Computed density of states near the Fermi level and work function for a set of films that contain carbon

This section reports the density of states near the Fermi level and work function of 7 films that contain carbon. The values were calculated with SIESTA 5.4.2, using optB88-vdW. These calculations start from structures relaxed with a different method, r2SCAN.

| crystal | crystal structure | film | DOS within 0.2 eV of the Fermi level (states/eV per atom) | work function (eV) |
|---|---|---|---|---|
| TiTaC(11-20) | P3m1 | 7.6 Å | 0.8 | 3.09 |
| Nb2C(11-20) | CdI2 type | 7.8 Å | 0.6 | 3.22 |
| HfTi2CN2(10-10) | P-3m1 | 10.7 Å | 0.4 | 3.79 |
| Nb2Cr2CN(110) | P4mm | 6.4 Å | 0.6 | 4.04 |
| Ta2NbC3(10-10) | P-3m1 | 10.9 Å | 0.4 | 4.09 |
| Ge3Sn2C(11-20) | P3m1 | 5.9 Å | 0.5 | 4.49 |
| RuC2(100) | Pmmn | 3.8 Å | 0.9 | 4.73 |

When the work function is compared with the density of states near the Fermi level across the table, no systematic trend emerges.